Calculations with PBEsol in VASP 6.6.1 give the maximum gap near the Fermi level, outward shift of the neighbours and maximum shift of a host atom of the 10 point defects in crystals that contain aluminium listed here.

| crystal | crystal structure | defect | max. gap near the Fermi level (eV) | mean outward shift of neighbours (Å) | max. shift of a host atom (Å) |
|---|---|---|---|---|---|
| AlGaCu2O4 | P-3m1 | Al-on-Cu antisite, −1.2% biaxial strain in the (0001) plane, cell of 32 atoms | 0.730 | 0.020 | 0.0 |
| GaAlP2 | P3m1 | P-on-Ga antisite, cell of 36 atoms | 0.452 | 0.026 | 0.0 |
| AlGa2N3 | Cm | Al-on-Ga antisite (site 3 of 4), cell of 24 atoms | 2.713 | -0.042 | 0.0 |
| AlGa3O6 | R3 | Al-on-Ga antisite (site 3 of 3), cell of 40 atoms | 3.353 | -0.052 | 0.1 |
| Al7GaN8 | Pm | N vacancy (site 3 of 8), cell of 31 atoms | 2.741 | -0.023 | 0.1 |
| BaLaAlO4 | I4mm | Ba vacancy, cell of 34 atoms | 3.015 | 0.072 | 0.1 |
| AlInAs2 | P-4m2 | Al-on-In antisite, cell of 32 atoms | 0.704 | -0.136 | 0.1 |
| AlGa3In4N8 | P3m1 | N vacancy (site 4 of 8), cell of 47 atoms | 0.331 | -0.062 | 0.2 |
| AlGa5P6 | P3m1 | Ga vacancy (site 4 of 5), cell of 35 atoms | 0.946 | -0.230 | 0.3 |
| InAlSb2 | R3m | Sb-on-Al antisite, cell of 28 atoms | 0.222 | 0.235 | 0.3 |

In this table, the outward shift of the neighbours and the maximum shift of a host atom show no clear relation to each other. The largest outward shift of the neighbours in the table belongs to the Sb-on-Al antisite in InAlSb2 (0.235 Å), the smallest to the Ga vacancy in AlGa5P6 (-0.230 Å).